# The band gaps of crystals of space group P6_3/mmc

Below are calculated band gaps for 9 crystals of space group P6_3/mmc. The calculations used r2SCAN and ran in VASP. The structures themselves were not relaxed here. That was done before, with PBE. One column needs no calculation. The mean atomic mass comes straight from the formula.

| crystal | band gap (eV) | mean atomic mass (u) |
|---|---|---|
| InCuO2 | 0.495 | 52.6 |
| AlCuO2 | 2.124 | 30.6 |
| HfFe2 | 0.000 | 96.7 |
| Ti3Bi | 0.000 | 88.1 |
| GaCuO2 | 1.069 | 41.3 |
| Cu3Sn | 0.000 | 77.3 |
| C | 3.582 | 12.0 |
| GaAgO2 | 0.972 | 52.4 |
| CsLiTe2 | 0.280 | 98.8 |

The band gap drops steadily in the series AlCuO2 2.124 eV, GaCuO2 1.069 eV, InCuO2 0.495 eV. Each step replaces one element with the next one down the same group. In most cases, the crystal with the higher mean atomic mass has the smaller band gap. CsLiTe2 and Ti3Bi go against the trend. The mean atomic mass is 98.8 u for CsLiTe2 and 88.1 u for Ti3Bi. But the band gap is 0.280 eV for CsLiTe2 and 0.000 eV for Ti3Bi, so it is larger for CsLiTe2.